This page collects calculated volume per atom and density for 12 crystals of space group P4/mmm. The calculations were carried out in UPET at the PET-OMAD-S level.

| crystal | volume per atom (Å³) | density (g/cm³) |
|---|---|---|
| RbNaBr2 | 34.4 | 3.237 |
| Al2Mo | 18.7 | 4.439 |
| LiCu | 12.3 | 4.746 |
| NaAgBr2 | 24.0 | 5.021 |
| LaTiSeO2 | 16.2 | 6.096 |
| Zn4Se3S | 17.7 | 6.218 |
| Zr2SN | 14.6 | 6.497 |
| BaPbTe2 | 38.0 | 6.554 |
| Sc2ZnPb | 20.7 | 7.284 |
| Li2AgBi | 18.7 | 7.338 |
| Al2PtIr | 13.9 | 13.200 |
| HfTaIr6 | 14.8 | 21.158 |

In this table, density and volume per atom do not appear to be related in any clear way. The density of a crystal equals its mean atomic mass over its volume per atom. If the mass is given in u and the volume in Å³, a factor of 1.6605 converts the result to g/cm³. The density of Zr2SN, 6.497 g/cm³, is close to that of BaPbTe2, 6.554 g/cm³. The volume per atom, however, is 14.6 Å³ for Zr2SN and 38.0 Å³ for BaPbTe2.